For 10 crystals that contain tin, the density, formation energy and mean nearest-neighbour distance were calculated with PBE+D3(BJ), using VASP 6.6.1, and are listed below. The mean atomic mass is taken from the formula, not calculated.

```
crystal,structure,density (g/cm³),mean atomic mass (u),formation energy (eV/atom),mean nearest-neighbour distance (Å)
CdSnSb2,I-42d,5.7,118.66,0.0367,2.816
TiSnTe2Se2,Pm,6.0,96.62,-0.5315,2.656
Sn3PbO4,Amm2,7.2,78.42,-1.3256,2.226
HfTiSn3Se5S5,P3m1,5.5,75.84,-0.7939,2.600
CdSn5O6,P4mm,6.3,66.83,-1.2302,2.232
CdSnO2,P4/nmm,6.7,65.78,-1.0513,2.241
MoSnSeS3,Pm,5.2,64.97,-0.5210,2.504
TiSnSe2S2,Pm,4.8,64.77,-0.7833,2.506
NbWSn2S8,P3m1,5.4,64.22,-0.5714,2.517
ZnSnO2,P2_1/m,6.0,54.02,-1.2398,2.057
```

The mean nearest-neighbour distance is largest for CdSnSb2, at 2.816 Å, and smallest for ZnSnO2, at 2.057 Å. The formation energy and the mean nearest-neighbour distance tend to rise together: where the formation energy is higher, the mean nearest-neighbour distance is mostly larger as well. The tendency does not hold for MoSnSeS3 compared with HfTiSn3Se5S5. Although the formation energy of MoSnSeS3 is higher, at -0.5210 eV/atom against -0.7939 eV/atom, its mean nearest-neighbour distance of 2.504 Å is smaller than the 2.600 Å of HfTiSn3Se5S5.